**Calculated density of states near the Fermi level, surface energy, mean nearest-neighbour distance and work function of films with (10-10) faces**

Listed below are the density of states near the Fermi level, surface energy, mean nearest-neighbour distance and work function of 9 films with (10-10) faces. All values were calculated with PBEsol in the unnamed code.

\begin{tabular}{lrrrrrr}
\hline
crystal & crystal structure & film & DOS within 0.2 eV of the Fermi level (states/eV per atom) & surface energy (J/m²) & mean nearest-neighbour distance (Å) & work function (eV) \\
\hline
ScInTe2(10-10) & R-3m & 10.8 Å & 0.36 & 0.70 & 2.871 & 3.8 \\
GeSn2C(10-10) & P6\_3mc & 6.8 Å & 0.38 & 0.65 & 2.281 & 4.4 \\
NbS(10-10) & NiAs type & 8.5 Å & 0.60 & 1.17 & 2.423 & 4.3 \\
Co(10-10) & hcp & 12.8 Å & 0.88 & 2.69 & 2.418 & 4.9 \\
Zr3Ti3SiGe2(10-10) & P-62m & 12.1 Å & 0.90 & 2.34 & 2.638 & 3.6 \\
ScOs2(10-10) & P6\_3/mmc & 13.4 Å & 1.11 & 2.73 & 2.624 & 3.7 \\
Co2Rh(10-10) & P-3m1 & 8.9 Å & 1.24 & 2.42 & 2.441 & 4.9 \\
Ru(10-10) & hcp & 9.3 Å & 1.31 & 3.45 & 2.592 & 4.9 \\
Ti2Ga(10-10) & P6\_3/mmc & 15.5 Å & 1.41 & 2.35 & 2.592 & 3.9 \\
\hline
\end{tabular}

Where the work function is larger, the mean nearest-neighbour distance is mostly smaller. Ru(10-10) runs against this tendency: its work function is larger than that of NbS(10-10) (4.9 eV vs. 4.3 eV), but its mean nearest-neighbour distance is larger (2.592 Å vs. 2.423 Å).